Unnamed-code calculations at the r2SCAN level provide the distance to the site's neighbours, change in volume per atom, maximum atomic spin moment and maximum gap near the Fermi level listed here for 6 point defects in crystals that contain mercury.

| crystal | crystal structure | defect | mean distance to neighbours (Å) | change in volume (%) | max. spin moment of an atom (μB) | max. gap near the Fermi level (eV) |
|---|---|---|---|---|---|---|
| Na4HgP2 | R-3m | Si-doped, cell of 28 atoms | 2.4188 | 1.3 | 0.2 | 0.7 |
| Mg4ZnHgSe2S4 | Cm | Bi-doped, cell of 24 atoms | 2.7530 | 4.2 | 0.2 | 0.5 |
| Cu2HgSiTe4 | I-42m | Bi-doped, cell of 40 atoms | 3.0409 | 1.5 | 0.3 | 0.4 |
| Zn2Cd2HgS5 | R3m | Cu-doped, cell of 40 atoms | 2.3548 | -0.5 | 0.4 | 1.1 |
| Ca2CdHgS4 | P3m1 | As-doped, cell of 32 atoms | 2.7327 | 1.0 | 0.4 | 0.5 |
| HgTe | P3_221 | V-doped, cell of 24 atoms | 2.7910 | -2.8 | 2.7 | 0.7 |

Crystals with a larger distance to the site's neighbours mostly have a smaller maximum gap near the Fermi level. One exception is V-doped HgTe: its distance to the site's neighbours is larger than that of As-doped Ca2CdHgS4 (2.7910 Å against 2.7327 Å), yet its maximum gap near the Fermi level is larger (0.7 eV against 0.5 eV). With 1.1 eV, Cu-doped Zn2Cd2HgS5 has the largest maximum gap near the Fermi level listed, while Bi-doped Cu2HgSiTe4 has the smallest at 0.4 eV.